**Computed density of states near the Fermi level and defect formation energy across niobium vacancies**

Here are calculated values for 14 niobium vacancies, covering density of states near the Fermi level and defect formation energy, obtained with r2SCAN using VASP.

```
crystal	crystal structure	defect	DOS within 0.4 eV of the Fermi level (states/eV per atom)	defect formation energy (eV)
NbGe3	Pm-3n	Nb vacancy, cell of 31 atoms	0.79	0.7
NbMo	Cmm2	Nb vacancy (site 3 of 3), cell of 23 atoms	0.78	3.6
Nb4Sn3	I4/mmm	Nb vacancy (10-fold site), cell of 34 atoms	0.55	1.9
Nb3Ga2	P4/mbm	Nb vacancy (6-fold site), cell of 29 atoms	0.49	2.7
TaNbP2	Imm2	Nb vacancy, cell of 31 atoms	0.41	4.9
Nb5C2N3	Cm	Nb vacancy (site 5 of 5), cell of 29 atoms	0.38	3.9
Nb6BC3	Amm2	Nb vacancy (site 4 of 4), cell of 29 atoms	0.38	3.1
TiNbGe4	F222	Nb vacancy, cell of 35 atoms	0.36	2.7
NbSiC2	P6_3mc	Nb vacancy, cell of 31 atoms	0.29	3.3
Nb3AlC2	P6_3/mmc	Nb vacancy (3-fold site), cell of 47 atoms	0.28	3.9
TiTaNb2C4	P2/m	Nb vacancy (site 1 of 2), cell of 31 atoms	0.26	5.1
Hf3NbC4	R-3m	Nb vacancy, cell of 31 atoms	0.24	7.6
HfNbC2	R-3m	Nb vacancy, cell of 27 atoms	0.22	6.4
Ta3Nb4VN8	Cm	Nb vacancy (site 3 of 4), cell of 31 atoms	0.22	3.7
```

- Crystals with a higher density of states near the Fermi level tend to have a lower defect formation energy, though the trend is not strict.
- The trend breaks for the Nb vacancy in TaNbP2 relative to the Nb vacancy in NbSiC2, where a higher density of states near the Fermi level (0.41 states/eV per atom rather than 0.29 states/eV per atom) comes with a defect formation energy that is higher, namely 4.9 eV rather than 3.3 eV.
- For the Nb vacancy in NbGe3 and the Nb vacancy in NbMo the density of states near the Fermi level is practically the same (0.79 states/eV per atom and 0.78 states/eV per atom), whereas the defect formation energy comes out at 0.7 eV and 3.6 eV respectively.
- Averaged over the 7 entries that contain carbon, the density of states near the Fermi level is 0.29 states/eV per atom, while the remaining crystals average 0.51 states/eV per atom.

All defects here are neutral, with energies given for atoms exchanged with the pure elements.